Computed Young's modulus, elastic constant C11 and Poisson's ratio for crystals that contain cobalt

The table lists the Young's modulus, elastic constant C11 and Poisson's ratio of 10 crystals that contain cobalt, all calculated with EAM in LAMMPS 22 Jul 2025.

```json
[
  {"crystal": "Fe3Co2Pt7", "structure": "P-4m2", "Young's modulus (GPa)": 187, "C11 (GPa)": 300.7, "Poisson's ratio": 0.37},
  {"crystal": "Co7Pd6Pt", "structure": "P4/mmm", "Young's modulus (GPa)": 174, "C11 (GPa)": 299.6, "Poisson's ratio": 0.35},
  {"crystal": "Fe2CoNi2", "structure": "I4/mmm", "Young's modulus (GPa)": 149, "C11 (GPa)": 262.7, "Poisson's ratio": 0.33},
  {"crystal": "FeCo4Ni", "structure": "P3m1", "Young's modulus (GPa)": 159, "C11 (GPa)": 248.6, "Poisson's ratio": 0.34},
  {"crystal": "Fe7CoNi5Pt", "structure": "P4mm", "Young's modulus (GPa)": 126, "C11 (GPa)": 244.2, "Poisson's ratio": 0.35},
  {"crystal": "FeCoPd2", "structure": "I-4m2", "Young's modulus (GPa)": 147, "C11 (GPa)": 222.7, "Poisson's ratio": 0.37},
  {"crystal": "CoCuAg2", "structure": "R3m", "Young's modulus (GPa)": 109, "C11 (GPa)": 193.0, "Poisson's ratio": 0.36},
  {"crystal": "FeCo2Ni", "structure": "P4/mmm", "Young's modulus (GPa)": 153, "C11 (GPa)": 192.0, "Poisson's ratio": 0.34},
  {"crystal": "Fe2Co3Cu3", "structure": "P-4m2", "Young's modulus (GPa)": 132, "C11 (GPa)": 156.6, "Poisson's ratio": 0.33},
  {"crystal": "Al3Co", "structure": "R-3m", "Young's modulus (GPa)": 90, "C11 (GPa)": 127.3, "Poisson's ratio": 0.31}
]
```

The highest elastic constant C11 in the table belongs to Fe3Co2Pt7 (300.7 GPa), the lowest to Al3Co (127.3 GPa). The Young's modulus and the elastic constant C11 tend to rise together: crystals with a higher Young's modulus mostly show a higher elastic constant C11.

The tendency does not hold for FeCo2Ni and Fe7CoNi5Pt. Of the two, FeCo2Ni has the higher Young's modulus (153 GPa against 126 GPa), while its elastic constant C11 is lower: 192.0 GPa against 244.2 GPa. The 3 crystals that contain platinum have a mean elastic constant C11 of 281.5 GPa, the others one of 200.4 GPa.